**Elastic constant C11, mean nearest-neighbour distance, minimum optical phonon frequency and Young's modulus of crystals that contain carbon**

Here we look at 10 crystals that contain carbon. Their elastic constant C11, mean nearest-neighbour distance, minimum optical phonon frequency and Young's modulus were calculated with PET-OMat-S, using UPET 0.3.1, and are given in the table.

| crystal | structure | C11 (GPa) | mean nearest-neighbour distance (Å) | min. optical phonon at Γ (cm⁻¹) | Young's modulus (GPa) |
|---|---|---|---|---|---|
| GePb3C2 | I-4m2 | 92.2 | 2.4331 | 46.2 | 68.8 |
| Lu2Sc6CN | Fm-3m | 106.9 | 2.5086 | 58.2 | 78.1 |
| YZn3C2 | P6/mmm | 158.5 | 2.3817 | -294.7 | 82.3 |
| SnC | wurtzite | 246.6 | 2.1970 | 103.6 | 217.4 |
| HfNbSiC | P4/mmm | 247.4 | 2.4473 | -77.7 | 201.2 |
| MoSiC2 | R3m | 291.6 | 1.9312 | 141.8 | 179.3 |
| Zr3CN | R3c | 302.7 | 2.2759 | 146.7 | 244.6 |
| Ta2Nb3MoC6 | P3m1 | 505.1 | 2.2193 | 60.1 | 418.6 |
| V4C3N | Pm-3m | 586.5 | 2.0763 | 124.9 | 478.2 |
| TaVC2 | I4_1/amd | 596.5 | 2.1477 | 118.3 | 449.2 |

Crystals with a higher elastic constant C11 mostly also have a higher Young's modulus. This does not hold for MoSiC2 and SnC, though: the elastic constant C11 of MoSiC2 is higher (291.6 GPa compared with 246.6 GPa), yet its Young's modulus is lower than that of SnC (179.3 GPa compared with 217.4 GPa). The highest elastic constant C11 we found belongs to TaVC2, at 596.5 GPa. The lowest belongs to GePb3C2, at 92.2 GPa. A quick word on reading the phonon table: any negative value is really an imaginary frequency, so the structure would not stay stable in this form.